Crystals of space group I4/mmm: minimum optical phonon frequency and maximum zone-centre phonon frequency without LO shift

The minimum optical phonon frequency and maximum zone-centre phonon frequency without LO shift of 11 crystals of space group I4/mmm were calculated with PET-OMat-S in UPET, and the results are collected in the following table.

```
crystal	min. optical phonon at Γ (cm⁻¹)	max. phonon at Γ, no LO shift (cm⁻¹)
Nb3V2N5	-86	559.18
Zn4CBr4	-111	503.92
ThCu2Si2	66	388.22
Co3Pt2Si10	56	386.27
Li2Sc	232	368.76
Al2CoNi	169	361.07
CoCu8	146	229.37
TaW2	157	204.08
ThFe2	-31	193.64
InCu4Sn2Sb	-70	164.19
Cd6SnSe7	26	145.85
```

Maximum zone-centre phonon frequency without LO shift and minimum optical phonon frequency do not appear to be related in any clear way here. With 232 cm⁻¹, Li2Sc has the highest minimum optical phonon frequency of all entries, whereas the minimum optical phonon frequency of Zn4CBr4, -111 cm⁻¹, is the lowest. The table reports imaginary phonon frequencies with a negative sign. Their presence indicates that the structure as given is not a stable one.